### Computed density and effective electron mass of selected crystals that contain chlorine

Calculations with LDA in CP2K were carried out for 16 crystals that contain chlorine, and the resulting density and effective electron mass are collected below.

| crystal | structure | density (g/cm³) | electron mass (mₑ) |
|---|---|---|---|
| In2BrClO2 | Pmm2 | 5.3 | 0.3 |
| Ag4I3Cl | P3m1 | 6.3 | 0.2 |
| CuBiSCl2 | Cmcm | 6.1 | 0.4 |
| Cs2Ga2Br3Cl3 | Fmm2 | 4.4 | 0.2 |
| NaAgCl2 | P-3m1 | 4.2 | 0.4 |
| Rb2Sn2BrCl5 | Cmmm | 3.4 | 0.1 |
| AlClO | Pmmn | 3.1 | 0.4 |
| In2NCl | Pmn2_1 | 5.6 | 0.2 |
| Ti2BrN2Cl | Pmm2 | 4.0 | 0.3 |
| KCdCClO3 | P-6m2 | 3.7 | 0.3 |
| Mg2PCl | P-6m2 | 2.1 | 0.3 |
| Bi2PICl2 | Pmn2_1 | 6.1 | 0.5 |
| Sb2PI2Cl | Pmc2_1 | 5.4 | 0.4 |
| CsCl | rock salt | 3.6 | 2.1 |
| Bi4NClO4 | C2/m | 9.1 | 0.3 |
| Rb2CdCl2F2 | P4/mmm | 3.7 | 0.5 |

The density is highest for Bi4NClO4, with 9.1 g/cm³, and lowest for Mg2PCl, with 2.1 g/cm³. Within this set, the density cannot be inferred from the effective electron mass, as no clear relation between them is seen. If the table is divided, the 3 crystals that contain bismuth give a mean density of 7.1 g/cm³, and the others give 4.2 g/cm³.